### Lattice parameter a, formation energy and band gap of crystals of space group Fm-3m

The table gives calculated values of the lattice parameter a, formation energy and band gap for 8 crystals of space group Fm-3m. The calculations were done in VASP 6.6.1 with rMS-RPBEl. The mean atomic mass does not come from the calculations, since it is fixed by the chemical formula.

| crystal | a (Å) | formation energy (eV/atom) | band gap (eV) | mean atomic mass (u) |
|---|---|---|---|---|
| Ba2BiAsO6 | 8.4261 | -1.796 | 1.407 | 65 |
| Ba2BiPO6 | 8.2226 | -1.961 | 2.600 | 61 |
| Ca2ScRuO6 | 7.9873 | -2.251 | 0.270 | 32 |
| Sr2ScRuO6 | 8.0858 | -2.336 | 0.326 | 42 |
| Ba2ScRuO6 | 8.2188 | -2.348 | 0.379 | 52 |
| Ba2TiTaO6 | 8.1580 | -2.890 | 0.000 | 60 |
| Ba2ZrTaO6 | 8.3473 | -2.941 | 0.000 | 64 |
| Ba2HfTaO6 | 8.3021 | -2.955 | 0.000 | 73 |

Ba2BiAsO6 has the highest formation energy in the table (-1.796 eV/atom), while the lowest formation energy belongs to Ba2HfTaO6 (-2.955 eV/atom). There is a general tendency for the band gap and the formation energy to rise together, so a larger band gap usually comes with a higher formation energy. An exception is Ba2ScRuO6: its band gap is larger than that of Ca2ScRuO6 (0.379 eV against 0.270 eV), yet its formation energy is lower (-2.348 eV/atom against -2.251 eV/atom). For Ba2TiTaO6 -2.890 eV/atom, Ba2ZrTaO6 -2.941 eV/atom, Ba2HfTaO6 -2.955 eV/atom, where only one element is replaced by the next one down its group, the formation energy goes down with each step.